Below are calculated values of density and volume per atom for 9 crystals of space group Pmmm. The calculations used PET-OMAD-S in UPET 0.3.1. Unlike the other columns, the mean atomic mass follows directly from the formula.

| crystal | mean atomic mass (u) | density (g/cm³) | volume per atom (Å³) |
|---|---|---|---|
| Ti3NbC4 | 35.57 | 5.8 | 10.18 |
| Hf3TiO8 | 59.28 | 9.6 | 10.24 |
| SiGeSn2O8 | 38.84 | 6.2 | 10.49 |
| NiPdPtRu | 115.32 | 14.3 | 13.36 |
| Ti3NbSi4 | 43.61 | 5.0 | 14.55 |
| Ti3NbGe4 | 65.88 | 6.9 | 15.83 |
| Tl2Pt10AsP | 176.10 | 18.1 | 16.16 |
| Cu3Ag3AsN | 75.40 | 5.8 | 21.69 |
| AlInBi2 | 139.94 | 8.6 | 27.10 |

- The volume per atom is largest for AlInBi2, with 27.10 Å³. It is smallest for Ti3NbC4, with 10.18 Å³.
- In this table, the mean atomic mass tends to be higher where the volume per atom is larger.
- Ti3NbGe4 and NiPdPtRu do not fit the tendency. The volume per atom is 15.83 Å³ for Ti3NbGe4 and 13.36 Å³ for NiPdPtRu. The mean atomic mass is 65.88 u for Ti3NbGe4 and 115.32 u for NiPdPtRu, so the mean atomic mass of Ti3NbGe4 is lower.
- Ti3NbC4 10.18 Å³, Ti3NbSi4 14.55 Å³, Ti3NbGe4 15.83 Å³: one element is replaced by the one below it in the same group. The volume per atom goes up every time.
- Averaged over the 4 crystals that contain titanium, the volume per atom is 12.70 Å³. Averaged over all others, it is 17.76 Å³.